# Density and volume per atom of crystals of space group C2/m

Shown below are 14 crystals of space group C2/m with their density and volume per atom. All values were calculated with PBEsol using GPAW.

```
crystal        density (g/cm³)  volume per atom (Å³)
CoCu                      9.29                 10.95
In2Ge2O7                  5.62                 13.08
MgV2O6                    3.11                 13.18
Co2NiPtSi8                6.12                 13.48
AlCu                      5.48                 13.72
Pd5Si3Ge2                 8.17                 15.48
Sc3NiSi3                  4.04                 16.33
NbAsP                     6.65                 16.55
BaSr3F8                   4.54                 16.84
Li8AlGaIn4As2             4.57                 17.29
Ta10NbV                  15.59                 17.34
RbCu3S2                   5.21                 18.07
Hf4CdPt                  14.20                 19.91
Si3Ge2                    3.60                 21.17
```

The volume per atom does not follow the density in any clear way for these crystals. The density of a crystal follows from two numbers: the mean atomic mass and the volume per atom. Dividing the first, in u, by the second, in Å³, and multiplying by 1.6605 gives g/cm³. The highest density in the table belongs to Ta10NbV (15.59 g/cm³), the lowest to MgV2O6 (3.11 g/cm³).